Calculated formation energy and minimum direct gap, crystals that contain lanthanum

This data set holds 12 crystals that contain lanthanum with their formation energy and minimum direct gap, all calculated with LDA using GPAW.

| crystal | structure | formation energy (eV/atom) | minimum direct gap (eV) |
|---|---|---|---|
| Ba2LaSbS6 | Fm-3m | −1.455 | 0.33 |
| LaYSe3 | P3m1 | −1.875 | 1.54 |
| LaNbO4 | P-4m2 | −3.201 | 2.03 |
| LaSc2BiO6 | P-3m1 | −3.180 | 2.14 |
| CsLaS2 | R-3m | −2.010 | 2.35 |
| LaTaO4 | P-4m2 | −3.282 | 2.44 |
| KLaS2 | R-3m | −2.025 | 2.61 |
| SrLaTiAlO6 | F-43m | −3.608 | 2.94 |
| LaLuAl2O6 | I-42m | −3.633 | 3.77 |
| La2O3 | P-3m1 | −3.724 | 3.82 |
| SrLa2HfO6 | P2_1/c | −3.661 | 4.52 |
| LaYAl2O6 | R32 | −3.692 | 4.59 |

At the two ends of the range of minimum direct gap stood LaYAl2O6 with 4.59 eV and Ba2LaSbS6 with 0.33 eV. Where the minimum direct gap was larger, the formation energy was mostly lower. An example that did not follow was CsLaS2 against LaNbO4. The minimum direct gap was 2.35 eV for CsLaS2 and 2.03 eV for LaNbO4, yet the formation energy of CsLaS2 (−2.010 eV/atom) was higher than that of LaNbO4 (−3.201 eV/atom). The 8 crystals that contain oxygen averaged 3.28 eV in minimum direct gap, while all other crystals averaged 1.71 eV.

Calculations of this kind do not show whether a crystal can be made, and some of the crystals here exist only on paper.